## Calculated surface energy and work function of films with (100) faces

The table below lists the surface energy and work function of 19 films with (100) faces, as calculated with PBE in Quantum ESPRESSO.

| crystal | crystal structure | film | surface energy (J/m²) | work function (eV) |
|---|---|---|---|---|
| TiMoN(100) | I-4m2 | 8.5 Å | 1.79 | 3.72 |
| TiTaSi2(100) | Cmmm | 5.4 Å | 1.99 | 4.15 |
| TiAl2Cu(100) | Imm2 | 5.5 Å | 1.37 | 3.62 |
| Ti2PdPtSi2(100) | Pmn2_1 | 7.6 Å | 2.21 | 4.49 |
| TaMoN(100) | P4/nmm | 7.7 Å | 3.15 | 3.96 |
| Y2AlSi2(100) | Immm | 8.2 Å | 1.41 | 3.66 |
| GeSn(100) | Fmmm | 11.0 Å | 0.38 | 4.17 |
| Al4GaN5(100) | C2/m | 12.6 Å | 3.83 | 5.09 |
| TiTaRu2(100) | Pmma | 8.9 Å | 2.19 | 4.55 |
| Sn4PbSe5(100) | I4/mmm | 6.5 Å | 0.44 | 4.29 |
| GaNi2As(100) | Pmn2_1 | 5.2 Å | 1.25 | 4.65 |
| YScAlN3(100) | C2/m | 4.8 Å | 2.27 | 3.26 |
| MgHg2(100) | I4/mmm | 7.8 Å | 0.43 | 3.99 |
| Al2Ru(100) | I4/mmm | 7.9 Å | 2.45 | 4.33 |
| SnP(100) | I4mm | 9.7 Å | 0.60 | 4.87 |
| GaNi2Bi(100) | Pmn2_1 | 4.0 Å | 0.99 | 4.34 |
| ZrTiN2(100) | Pmmn | 9.3 Å | 2.35 | 3.54 |
| Mo3B2(100) | P4/mbm | 9.0 Å | 3.03 | 4.39 |
| RuTeSe(100) | Pmn2_1 | 3.9 Å | 0.79 | 4.77 |

Ordering the crystals by surface energy does not bring any evident order to their work function.